The calculations used PET-OMAD-S as implemented in UPET. They were carried out for 7 crystals of space group P-6m2. The table gives the resulting density, mean nearest-neighbour distance, maximum zone-centre phonon frequency without LO shift and minimum optical phonon frequency.

| crystal | density (g/cm³) | mean nearest-neighbour distance (Å) | max. phonon at Γ, no LO shift (cm⁻¹) | min. optical phonon at Γ (cm⁻¹) |
|---|---|---|---|---|
| VMo3N4 | 8.6 | 2.125 | 599.62 | 112 |
| Rb3Ag3Bi2 | 6.1 | 3.121 | 152.88 | -64 |
| TiAlMoC | 5.8 | 2.268 | 680.33 | 86 |
| Si3Ge | 3.2 | 2.364 | 488.87 | 59 |
| K10BrN3 | 1.7 | 2.868 | 269.22 | -36 |
| TaW2N3 | 15.9 | 2.187 | 502.49 | 82 |
| AlWN2 | 10.4 | 2.115 | 704.49 | -131 |

In most pairs of crystals, the one with the larger mean nearest-neighbour distance has the lower maximum zone-centre phonon frequency without LO shift. Compare TiAlMoC with VMo3N4. TiAlMoC has the larger mean nearest-neighbour distance of the two, 2.268 Å against 2.125 Å. Its maximum zone-centre phonon frequency without LO shift is still higher, 680.33 cm⁻¹ against 599.62 cm⁻¹. This pair is an exception. The phonon table lists imaginary frequencies as negative numbers. Each such entry shows that the structure is not stable in this form.